**Results of a calculation of densities of states near the Fermi level for crystals of space group P-6m2**

For this numerical experiment the densities of states near the Fermi level of 10 crystals of space group P-6m2 were calculated with r2SCAN, using VASP 6.6.1, and the results are collected in the following table. The geometries entering the calculations had been obtained earlier by relaxation with r2SCAN+rVV10. Unlike the other columns, the mean atomic mass was not calculated but derived from the formula of each crystal.

<table>
<tr><th>crystal</th><th>mean atomic mass (u)</th><th>DOS within 0.2 eV of the Fermi level (states/eV per atom)</th></tr>
<tr><td>HgPbSe2</td><td>141</td><td>0.133</td></tr>
<tr><td>PtMoTe4</td><td>134</td><td>0.438</td></tr>
<tr><td>ReMoTe4</td><td>132</td><td>0.568</td></tr>
<tr><td>MoSnTe4</td><td>121</td><td>0.302</td></tr>
<tr><td>CdPbSe2</td><td>119</td><td>0.306</td></tr>
<tr><td>HgSnSe2</td><td>119</td><td>0.180</td></tr>
<tr><td>NbMoTe4</td><td>117</td><td>0.523</td></tr>
<tr><td>ZrMoTe4</td><td>116</td><td>0.208</td></tr>
<tr><td>TiMoTe4</td><td>109</td><td>0.234</td></tr>
<tr><td>CdSnSe2</td><td>97</td><td>0.196</td></tr>
</table>

- At the upper end of the density of states near the Fermi level values stands ReMoTe4 with 0.568 states/eV per atom, and at the lower end stands HgPbSe2 with 0.133 states/eV per atom.
- Sorting the crystals by density of states near the Fermi level does not bring their mean atomic mass into any recognizable order.
- Averaged over the 4 crystals that contain selenium, the density of states near the Fermi level comes to 0.204 states/eV per atom, compared with 0.379 states/eV per atom for the others.